Below are the density of states near the Fermi level, distance to the site's neighbours and change in volume per atom of 9 point defects in crystals that contain zinc. Every value was computed with PBE using the unnamed plane-wave code.

| crystal | crystal structure | defect | DOS within 0.4 eV of the Fermi level (states/eV per atom) | mean distance to neighbours (Å) | change in volume (%) |
|---|---|---|---|---|---|
| ZnSiAs2 | R3m | 7.69% Ga | 0.2 | 2.466 | 0.3 |
| TaZnB4 | Pmmm | 3.12% C | 0.2 | 1.679 | −0.1 |
| Na6ZnSn2 | C2/m | 12.5% Sb | 0.2 | 2.626 | −0.5 |
| Ca3ZnCu2O6 | P2/m | 16.7% N | 0.2 | 1.752 | 9.6 |
| ZnAg6Si | Pmm2 | Li-doped, cell of 32 atoms | 0.3 | 2.833 | 0.1 |
| ZnNiSn2 | P-3m1 | 25% Ag, −2% biaxial strain in the (0001) plane | 0.4 | 2.816 | 2.1 |
| ScZnSi | P-6m2 | Ge-doped, cell of 36 atoms | 0.4 | 2.458 | 0.5 |
| ZnPb | CsCl type | Ag-doped, cell of 32 atoms | 0.5 | 3.182 | 0.0 |
| MnZn | CsCl type | Ga-doped, cell of 32 atoms | 0.6 | 2.617 | 0.2 |

Across these crystals, the distance to the site's neighbours and the change in volume per atom do not appear to be related in any obvious way. The change in volume per atom ranges from −0.5 % for Na6ZnSn2 with 12.5% Sb up to 9.6 % for Ca3ZnCu2O6 with 16.7% N.